### A look at density of states near the Fermi level and mean nearest-neighbour distance in films with (10-11) faces

The table below lists the density of states near the Fermi level and mean nearest-neighbour distance of 8 films with (10-11) faces, all calculated with PBEsol in the unnamed code.

| crystal | crystal structure | film | DOS within 0.2 eV of the Fermi level (states/eV per atom) | mean nearest-neighbour distance (Å) |
|---|---|---|---|---|
| Ag4Te3(10-11) | R-3m | 7.2 Å | 0.461 | 2.671 |
| ZrO(10-11) | P-62m | 10.4 Å | 0.270 | 2.124 |
| VB2(10-11) | – | 8 Å, V at the surface | 0.366 | 1.867 |
| Mo2O3(10-11) | R-3c | 9.7 Å | 0.358 | 1.987 |
| GeSb2Te4(10-11) | R-3m | 11.0 Å | 0.492 | 2.824 |
| Ta18Al19Ga2(10-11) | – | 13 Å, Ga at the surface | 0.620 | 2.628 |
| Ag2Pd7(10-11) | – | 11 Å, Ag at the surface | 1.512 | 2.692 |
| AlB2(10-11) | – | 10 Å, Al at the surface | 0.099 | 1.896 |

- GeSb2Te4(10-11) tops the list for mean nearest-neighbour distance with 2.824 Å, while VB2(10-11) comes last with 1.867 Å.
- As a rule, density of states near the Fermi level and mean nearest-neighbour distance rise together in this table.
- Not every pair fits. With a density of states near the Fermi level of 0.366 states/eV per atom, VB2(10-11) is ahead of ZrO(10-11) at 0.270 states/eV per atom, but its mean nearest-neighbour distance of 1.867 Å is smaller than the 2.124 Å of ZrO(10-11).